# A table of Debye temperature, density, maximum zone-centre phonon frequency without LO shift and elastic constant C13 for crystals of space group P6_3/mmc

All values in the table are calculated results: the Debye temperature, density, maximum zone-centre phonon frequency without LO shift and elastic constant C13 of 9 crystals of space group P6_3/mmc, obtained with PBEsol in VASP 6.6.1.

```
crystal  elastic Debye temperature (K)  density (g/cm³)  max. phonon at Γ, no LO shift (cm⁻¹)  C13 (GPa)
Ti3Ga                           422.33              5.7                                   292         72
LiLaSi                          368.55              4.3                                   430         37
Ca3BPO3                         540.70              2.7                                  1289         32
BaIn2P2                         277.20              5.2                                   263         31
SrAuSb                          213.25              8.2                                   156         24
Li2CuP                          527.87              3.4                                   453         16
Li2CuAs                         414.31              4.3                                   429         12
KHgAs                           181.10              5.9                                   159          9
Li2CuSb                         328.40              4.7                                   393          8
```

- Looking at the Debye temperature, the two ends are Ca3BPO3 (540.70 K) and KHgAs (181.10 K).
- Crystals with a higher Debye temperature mostly also have a higher maximum zone-centre phonon frequency without LO shift.
- One case that goes against this is Ti3Ga compared with LiLaSi. With a Debye temperature of 422.33 K against 368.55 K, Ti3Ga has the higher Debye temperature, but its maximum zone-centre phonon frequency without LO shift of 292 cm⁻¹ is lower than the 430 cm⁻¹ of LiLaSi.
- The 3 crystals that contain phosphorus have a mean Debye temperature of 448.59 K, compared with 321.32 K for the others.